Consider the following 9 films with (010) faces that contain silicon. Their mean nearest-neighbour distance, work function and density of states near the Fermi level were calculated using GPAW 26.7.0 at the PBE level, and the results are given in the table.

| crystal | crystal structure | film | mean nearest-neighbour distance (Å) | work function (eV) | DOS within 0.2 eV of the Fermi level (states/eV per atom) |
|---|---|---|---|---|---|
| PdPtSi2(010) | – | 7 Å, Pd at the surface | 2.41 | 4.731 | 0.39 |
| NbWSi4(010) | – | 12 Å, Si at the surface | 2.58 | 4.310 | 0.45 |
| Ni2SiGe(010) | Pmn2_1 | 10.7 Å | 2.33 | 4.644 | 0.45 |
| WSiGe(010) | Cmmm | 12.1 Å | 2.60 | 4.338 | 0.49 |
| TiPtSi2(010) | – | 9 Å, Si at the surface | 2.43 | 4.769 | 0.57 |
| W3Si4Ge2(010) | C2/m | 6.9 Å | 2.54 | 4.334 | 0.67 |
| TiTaSi2(010) | – | 8 Å, Ta at the surface | 2.64 | 3.933 | 0.68 |
| TiIrSi2(010) | Pmc2_1 | 4.7 Å | 2.44 | 4.784 | 0.74 |
| Ti2GaSi(010) | Pmc2_1 | 15.3 Å | 2.55 | 4.209 | 0.94 |

As a general tendency, where the work function is larger, the mean nearest-neighbour distance is smaller. This does not hold for every pair. Although the work function of TiIrSi2(010) (4.784 eV) is larger than that of Ni2SiGe(010) (4.644 eV), the mean nearest-neighbour distance of TiIrSi2(010) is larger: 2.44 Å against 2.33 Å. Looking down the mean nearest-neighbour distance column, the values run from 2.33 Å for Ni2SiGe(010) up to 2.64 Å for TiTaSi2(010).